This section reports the formation energy and net spin moment per atom of 13 crystals that contain lanthanum. The values were computed at the r2SCAN level using GPAW. The column of mean atomic masses is derived from the formula, not from the calculations.

| crystal | structure | formation energy (eV/atom) | mean atomic mass (u) | net moment per atom (μB) |
|---|---|---|---|---|
| La3Al2FeO9 | Cmmm | -3.2736 | 44.70 | 0.333 |
| La2AlFeO6 | P4/mmm | -3.1169 | 45.66 | 0.500 |
| LaCrTeO6 | P-31m | -2.1017 | 46.06 | 0.255 |
| LaTiO3 | P3m1 | -3.1153 | 46.95 | 0.200 |
| BaLaTiFeO6 | F-43m | -3.0145 | 47.59 | 0.500 |
| LaMnO3 | cubic perovskite | -2.9280 | 48.37 | 0.800 |
| LaCrS3 | R-3c | -1.7479 | 57.42 | 0.000 |
| Ba2LaRuO6 | R-3 | -2.6333 | 61.06 | 0.300 |
| LaFe5 | P6/mmm | 0.1138 | 69.69 | 2.041 |
| LaNi5 | P6/mmm | -0.2363 | 72.06 | 0.294 |
| La2MnAlSe6 | Fm-3m | -1.2994 | 83.36 | 0.401 |
| La2AlFeSe6 | Fm-3m | -1.1720 | 83.45 | 0.487 |
| LaNi2Pd3 | Cmmm | -0.4634 | 95.93 | 0.239 |

The net spin moment per atom ranges from 0.000 μB for LaCrS3 to 2.041 μB for LaFe5. No clear trend connects the net spin moment per atom with the mean atomic mass here. The 5 crystals that contain iron have a mean net spin moment per atom of 0.772 μB. For the others, the mean is 0.311 μB. Such calculations do not establish that the crystals can be made. Some of them have been described only on paper.